For 9 films that contain germanium, mean nearest-neighbour distance and work function were calculated with r2SCAN, using the unnamed code. The results are tabulated below.

| crystal | crystal structure | film | mean nearest-neighbour distance (Å) | work function (eV) |
|---|---|---|---|---|
| AuGe2Sn2(010) | – | 12 Å, Ge at the surface | 2.7464 | 4.3 |
| Th2SiGe(010) | – | 12 Å, Th at the surface | 2.8455 | 3.3 |
| WSiGe(0001) | P3_212 | 6.7 Å | 2.5247 | 4.4 |
| Rh2SiGe(010) | Pmc2_1 | 12.9 Å | 2.3646 | 4.5 |
| CoIrSiGe(100) | P2_1 | 18.8 Å | 2.3625 | 4.6 |
| Hf3CoPd2Ge3(010) | Amm2 | 17.7 Å | 2.5646 | 3.7 |
| TiNiGe(110) | half-Heusler | 5.9 Å | 2.3709 | 4.3 |
| HfTiSi3Ge(100) | C2 | 6.4 Å | 2.5799 | 4.1 |
| ThRu2Ge2(100) | I4/mmm | 8.5 Å | 2.5494 | 4.2 |

Of all entries, CoIrSiGe(100) shows the largest work function (4.6 eV) and Th2SiGe(010) the smallest (3.3 eV). The table shows mean nearest-neighbour distance falling as work function rises. Crystals with a larger work function mostly have a smaller mean nearest-neighbour distance. An exception: AuGe2Sn2(010) has a larger work function than Hf3CoPd2Ge3(010) (4.3 eV, 3.7 eV), while its mean nearest-neighbour distance of 2.7464 Å is larger than the 2.5646 Å of Hf3CoPd2Ge3(010).